The table holds band gap, electron affinity and ionisation energy for 6 films with (100) faces that contain oxygen. The values come from LDA calculations run in VASP. Structures had been relaxed with PBE before these calculations.

```
crystal         crystal structure    film  band gap (eV)  electron affinity (eV)  ionisation energy (eV)
TaSi2BiO8(100)              I-4m2  10.3 Å           2.26                     4.7                    6.95
ZrO2(100)                P4_2/nmc  12.7 Å           3.24                     2.7                    5.92
LiGeBO4(100)                  I-4   6.8 Å           3.28                     4.2                    7.47
LiLaTiO4(100)              P4/nmm   9.4 Å           2.16                     3.2                    5.33
HfO2(100)                  Pca2_1  10.5 Å           3.94                     3.5                    7.40
TiO2(100)                P4_2/mnm   9.3 Å           2.32                     5.7                    8.00
```

Of all entries, TiO2(100) has the highest ionisation energy, at 8.00 eV, and LiLaTiO4(100) the lowest, at 5.33 eV. The tendency is clear but not strict: a higher ionisation energy usually means a larger electron affinity. ZrO2(100) and LiLaTiO4(100) do not fit. The ionisation energy is higher for ZrO2(100) (5.92 eV against 5.33 eV), while the electron affinity of ZrO2(100) is smaller (2.7 eV against 3.2 eV).